Calculated ionisation energy, electron affinity, effective electron mass and band gap for single layers

We use PySCF with PBE to calculate the ionisation energy, electron affinity, effective electron mass and band gap of 6 single layers. The table shows the results. For the geometry, we rely on a prior relaxation with r2SCAN.

| crystal | ionisation energy (eV) | electron affinity (eV) | electron mass (mₑ) | band gap (eV) |
|---|---|---|---|---|
| Bi2Te3 | 5.409 | 4.5 | 0.089 | 0.904 |
| Bi2Se3 | 5.933 | 5.1 | 0.111 | 0.873 |
| Bi2S3 | 6.370 | 5.3 | 0.148 | 1.063 |
| InBr3 | 7.364 | 4.3 | 0.639 | 3.072 |
| InCl3 | 8.167 | 4.3 | 0.790 | 3.888 |
| InI3 | 6.351 | 4.5 | 1.338 | 1.853 |

As a rule, the table shows a higher ionisation energy for crystals whose band gap is larger. The trend breaks for Bi2Te3 and Bi2Se3. Although the band gap of Bi2Te3 is larger (0.904 eV, compared with 0.873 eV for Bi2Se3), the ionisation energy of Bi2Te3 is lower (5.409 eV, compared with 5.933 eV). At 3.888 eV, the band gap of InCl3 is the largest band gap in the table. The smallest band gap belongs to Bi2Se3, with 0.873 eV.